Table of lattice parameter a, isotopically pure lattice thermal conductivity at 300 K and band gap: crystals of space group Pmmm that contain oxygen

Here you will find 8 crystals of space group Pmmm that contain oxygen together with their lattice parameter a, isotopically pure lattice thermal conductivity at 300 K and band gap. Every value comes from an r2SCAN calculation run in the unnamed code.

| crystal | a (Å) | lattice thermal conductivity at 300 K, single isotopes (W/(m K)) | band gap (eV) |
|---|---|---|---|
| TiGe3O8 | 2.88 | 27.01 | 1.83 |
| SiGeO4 | 2.77 | 39.12 | 3.95 |
| Hf3GeO8 | 3.14 | 10.95 | 2.23 |
| SiGe3O8 | 2.82 | 39.41 | 3.19 |
| Si3GeO8 | 2.72 | 51.78 | 4.95 |
| GeSnO4 | 3.04 | 15.92 | 1.58 |
| GeSn3O8 | 3.13 | 21.49 | 1.59 |
| Ge3SnO8 | 2.96 | 25.88 | 1.95 |

There is a general trend in the table for the band gap to be larger where the isotopically pure lattice thermal conductivity at 300 K is higher. One exception is TiGe3O8. Its isotopically pure lattice thermal conductivity at 300 K is higher than that of Hf3GeO8 (27.01 W/(m K) against 10.95 W/(m K)), yet its band gap is smaller (1.83 eV against 2.23 eV). Of all entries, GeSnO4 has the smallest band gap and Si3GeO8 the largest, at 1.58 eV and 4.95 eV respectively.